Here we look at 14 crystals of two elements. For each of them the table gives the minimum direct gap and density, calculated with optB88-vdW in CP2K 2026.2.

```json
[
  {"crystal": "P2Se5", "structure": "Fdd2", "minimum direct gap (eV)": 0.3, "density (g/cm³)": 3.7},
  {"crystal": "TiO2", "structure": "P4_2/nmc", "minimum direct gap (eV)": 2.5, "density (g/cm³)": 4.4},
  {"crystal": "SrF2", "structure": "fluorite", "minimum direct gap (eV)": 6.8, "density (g/cm³)": 4.2},
  {"crystal": "SiGe", "structure": "Pmm2", "minimum direct gap (eV)": 0.9, "density (g/cm³)": 3.8},
  {"crystal": "Si4Ge", "structure": "R-3m", "minimum direct gap (eV)": 1.2, "density (g/cm³)": 2.9},
  {"crystal": "Na3P", "structure": "ReO3 type", "minimum direct gap (eV)": 0.6, "density (g/cm³)": 1.0},
  {"crystal": "P3N5", "structure": "Imm2", "minimum direct gap (eV)": 3.2, "density (g/cm³)": 3.6},
  {"crystal": "TiO2", "structure": "P2_1/c", "minimum direct gap (eV)": 2.3, "density (g/cm³)": 4.5},
  {"crystal": "Bi2S3", "structure": "R-3m", "minimum direct gap (eV)": 0.5, "density (g/cm³)": 6.3},
  {"crystal": "CdS", "structure": "P6_3mc", "minimum direct gap (eV)": 0.9, "density (g/cm³)": 4.5},
  {"crystal": "AsCl5", "structure": "P2_1/c", "minimum direct gap (eV)": 1.1, "density (g/cm³)": 2.5},
  {"crystal": "AuBr", "structure": "I4_1/amd", "minimum direct gap (eV)": 1.7, "density (g/cm³)": 7.9},
  {"crystal": "GeO2", "structure": "P3_221", "minimum direct gap (eV)": 3.3, "density (g/cm³)": 4.3},
  {"crystal": "SrS3", "structure": "Aea2", "minimum direct gap (eV)": 0.9, "density (g/cm³)": 3.0}
]
```

Among the crystals in the table, SrF2 has the largest minimum direct gap (6.8 eV), and P2Se5 has the smallest minimum direct gap (0.3 eV). Knowing the density of a crystal here tells us little about its minimum direct gap.